# Table of density and lattice parameter a for crystals of the WC type that contain indium

The following 8 crystals of the WC type that contain indium were calculated with PBEsol, using VASP. For each crystal the table shows the density and lattice parameter a.

```
crystal  density (g/cm³)  a (Å)
InNi                 9.1  3.049
AlIn                 5.5  3.098
InCu                 8.6  3.117
InAg                 9.3  3.177
InN                  8.2  3.216
InSb                 7.6  3.303
InP                  5.7  3.778
InAu                11.8  3.832
```

Looking at the lattice parameter a column, the largest value is 3.832 Å for InAu and the smallest is 3.049 Å for InNi. Sorting the table by lattice parameter a does not bring the density into any recognizable order.